Calculated minimum optical phonon frequency, density and lattice parameter a of crystals of space group Pmma that contain oxygen

I ran MACE-MPA-0 calculations in MACE for 19 crystals of space group Pmma that contain oxygen, and the table below gives the minimum optical phonon frequency, density and lattice parameter a that came out of them. The mean atomic mass in the table is not a result of the calculations but follows directly from the formula.

\begin{tabular}{lrrrr}
\hline
crystal & min. optical phonon at Γ (cm⁻¹) & mean atomic mass (u) & density (g/cm³) & a (Å) \\
\hline
TiSiO4 & -103.99 & 23.32 & 1.9 & 5.480 \\
Ca2SO & -57.29 & 32.05 & 2.9 & 6.483 \\
NbVO4 & -721.91 & 34.64 & 3.1 & 6.301 \\
NbAlO4 & 86.07 & 30.65 & 3.7 & 7.341 \\
CrWO6 & -389.54 & 41.48 & 4.5 & 7.242 \\
YZrNO2 & -280.94 & 45.23 & 5.3 & 6.020 \\
MgZnSnO4 & 58.52 & 38.91 & 5.4 & 6.056 \\
BaCuO2 & 89.11 & 58.22 & 5.9 & 5.897 \\
WTeO6 & -130.30 & 50.93 & 5.9 & 5.439 \\
LaZrNO2 & -229.38 & 55.23 & 6.3 & 6.021 \\
AlHgNO & 45.06 & 64.39 & 6.6 & 6.276 \\
CaPbO2 & 64.29 & 69.82 & 6.8 & 4.897 \\
ReWO6 & 30.52 & 58.26 & 6.9 & 5.405 \\
LuZrNO2 & -339.15 & 62.44 & 7.3 & 6.048 \\
YHfNO2 & -277.82 & 62.68 & 7.6 & 5.916 \\
LaHfNO2 & -222.05 & 72.68 & 8.6 & 5.926 \\
Pb2SO & -187.85 & 115.61 & 8.6 & 6.867 \\
LuHfNO2 & -332.69 & 79.89 & 9.9 & 5.917 \\
InAu3O2 & -39.73 & 122.95 & 10.7 & 7.514 \\
\hline
\end{tabular}

BaCuO2 comes out with the highest minimum optical phonon frequency in the table (89.11 cm⁻¹), and NbVO4 with the lowest minimum optical phonon frequency (−721.91 cm⁻¹). In this set of crystals, knowing the lattice parameter a tells you little about the minimum optical phonon frequency.

In the phonon table, any negative frequency should be read as an imaginary one. Where one appears, the structure is not stable in this form. It is worth remembering that some of these crystals exist only on paper, and calculations of this kind don't show whether all of them can be made.